### Calculated density of states at the Fermi level and Fermi velocity of crystals of two elements

This page collects calculated density of states at the Fermi level and Fermi velocity for 6 crystals of two elements. The calculations were carried out in VASP 6.6.1 at the rSCAN level. All structures had been relaxed beforehand, with PBEsol. Mean atomic masses are taken from the formulas and are not results of the calculations.

```
crystal           DOS at the Fermi level (states/eV per atom)  mean atomic mass (u)  mean Fermi velocity (×10⁵ m/s)
NiCu (CsCl type)                                          1.4                  61.1                           1.951
TiNi (P4/nmm)                                             1.1                  53.3                           2.137
NiCu (Cmmm)                                               0.7                  61.1                           3.792
NiCu (WC type)                                            0.7                  61.1                           4.012
NiCu (R-3m)                                               0.7                  61.1                           4.097
TiGe (P4/nmm)                                             0.6                  60.2                           4.854
```

When the crystals are compared by density of states at the Fermi level, those with the higher values are mostly found to have a lower Fermi velocity. The highest Fermi velocity in the table is found for TiGe (4.854 ×10⁵ m/s), the lowest for NiCu (CsCl type) (1.951 ×10⁵ m/s).